Using GPAW at the PBEsol level, we obtained the effective hole mass and longitudinal speed of sound of 11 crystals that contain silicon, as listed below. The column of mean atomic masses follows from the composition alone and required no calculation.

```
crystal      structure  hole mass (mₑ)  mean atomic mass (u)  longitudinal speed of sound (km/s)
TiSi2C3           P3m1           0.759                 23.34                                 9.4
Si7PbC8          F-43m           0.720                 31.24                                 9.4
TiSiC2           P-4m2           1.202                 24.99                                 8.6
SiGe2SnO8         Imm2           1.315                 35.00                                 8.2
Si11Ge            Pmm2           0.209                 31.80                                 8.2
Nb4Co4Si3Ge      P-43m           0.551                 63.69                                 7.0
SiSn3C4          P-43m           0.494                 54.03                                 6.8
SiGe              Pmma           0.138                 50.36                                 6.3
CdAg2SiS4        I-42m           0.878                 60.56                                 4.5
SrSiAs2          I-42d           0.231                 66.39                                 4.1
Ag2SiTe3        Cmc2_1           0.453                104.44                                 3.5
```

Of the crystals in the table, 4 contain carbon. Their mean longitudinal speed of sound is 8.6 km/s, whereas that of the others is 6.0 km/s. There is a clear tendency for the mean atomic mass to be lower in crystals whose longitudinal speed of sound is higher. Exceptions do occur. Nb4Co4Si3Ge has a higher longitudinal speed of sound than SiGe (7.0 km/s against 6.3 km/s), yet its mean atomic mass is higher (63.69 u against 50.36 u).